This table collects calculated maximum zone-centre phonon frequency without LO shift and mean nearest-neighbour distance for 7 crystals of three elements. The calculations used PBE and were carried out in CP2K 2026.2. No calculation is needed for the mean atomic mass, which is fixed by the formula.

<table>
<tr><th>crystal</th><th>max. phonon at Γ, no LO shift (cm⁻¹)</th><th>mean atomic mass (u)</th><th>mean nearest-neighbour distance (Å)</th></tr>
<tr><td>CdPtPb (P4/nmm)</td><td>125.70</td><td>171.6</td><td>2.88</td></tr>
<tr><td>TaWGe2 (P4/mmm)</td><td>257.04</td><td>127.5</td><td>2.60</td></tr>
<tr><td>CuAuSn2 (P-3m1)</td><td>193.12</td><td>124.5</td><td>2.73</td></tr>
<tr><td>TaMoN2 (P-6m2)</td><td>573.45</td><td>76.2</td><td>2.20</td></tr>
<tr><td>SrHfS3 (cubic perovskite)</td><td>343.41</td><td>72.5</td><td>2.69</td></tr>
<tr><td>Ca2SbCl (P3m1)</td><td>230.80</td><td>59.3</td><td>2.91</td></tr>
<tr><td>NiRuSi2 (P4/mmm)</td><td>431.73</td><td>54.0</td><td>2.48</td></tr>
</table>

Ranked by mean nearest-neighbour distance, the crystals largely fall in the reverse order in maximum zone-centre phonon frequency without LO shift, but the match is not exact. The tendency does not hold for SrHfS3 and TaWGe2. Although SrHfS3 has a larger mean nearest-neighbour distance (2.69 Å against 2.60 Å), its maximum zone-centre phonon frequency without LO shift is higher (343.41 cm⁻¹ against 257.04 cm⁻¹).